**Crystals of the ReO3 type: lattice parameters a**

These are calculated values, not measured ones: lattice parameters a for 9 crystals of the ReO3 type, computed with PBE using VASP. The mean atomic mass is not a calculated result. It follows directly from the chemical formula.

\begin{tabular}{lrr}
\hline
crystal & a (Å) & mean atomic mass (u) \\
\hline
Cu3N & 3.83 & 51.16 \\
TiC3 & 4.05 & 20.98 \\
Ga3B & 4.32 & 54.99 \\
Ir3P & 4.38 & 151.91 \\
Sb3C & 4.82 & 94.32 \\
WSe3 & 4.94 & 105.19 \\
Sc3Ir & 5.11 & 81.77 \\
ZnBi3 & 5.49 & 173.08 \\
In3As & 5.72 & 104.85 \\
\hline
\end{tabular}

There is a tendency for the mean atomic mass to be higher where the lattice parameter a is larger. An exception to this is Sc3Ir compared with Ir3P. Its lattice parameter a is larger (5.11 Å against 4.38 Å), and still its mean atomic mass (81.77 u) is lower than that of Ir3P (151.91 u). Compare Ga3B and Ir3P: almost equal in lattice parameter a (4.32 Å vs. 4.38 Å), yet the mean atomic mass differs clearly (54.99 u vs. 151.91 u).